# Elastic constant C12 and basal-plane Drude plasma energy across crystals of three elements

This table gathers the elastic constant C12 and basal-plane Drude plasma energy of 14 crystals of three elements, all computed at the PBEsol level with the unnamed plane-wave code.

| crystal | structure | C12 (GPa) | basal-plane Drude plasma energy (eV) |
|---|---|---|---|
| LaCd2Ge2 | P-3m1 | 43.33 | 4.579 |
| In2SbP | R-3m | 51.06 | 6.744 |
| Sc2GeS | R-3m | 67.21 | 3.225 |
| CuAgGe2 | P-3m1 | 88.63 | 8.194 |
| Al3NiCu2 | P-3m1 | 101.66 | 6.708 |
| Ti2GaMo | P4/mmm | 123.05 | 4.560 |
| HfNiGe | P6_3mc | 124.79 | 2.203 |
| AlCuAg2 | I-4m2 | 144.12 | 8.411 |
| TaCo2Cu | P4/mmm | 154.72 | 2.885 |
| NiCuRu2 | P3m1 | 192.76 | 5.824 |
| NbWC | P4/nmm | 197.57 | 6.339 |
| TaW2C3 | P-6m2 | 237.89 | 4.738 |
| NbIrRu2 | P4/mmm | 241.34 | 7.299 |
| Ta2NbC3 | I4/mmm | 258.98 | 7.976 |

Within this set, elastic constant C12 and basal-plane Drude plasma energy vary without an evident link. Separating out the 3 crystals that contain niobium gives an average elastic constant C12 of 232.63 GPa for this group and 120.84 GPa for all others. The highest elastic constant C12 in the table belongs to Ta2NbC3 (258.98 GPa), the lowest to LaCd2Ge2 (43.33 GPa). Similar elastic constants C12 of 237.89 GPa and 241.34 GPa conceal a clear difference in basal-plane Drude plasma energy between TaW2C3 and NbIrRu2: 4.738 eV compared with 7.299 eV.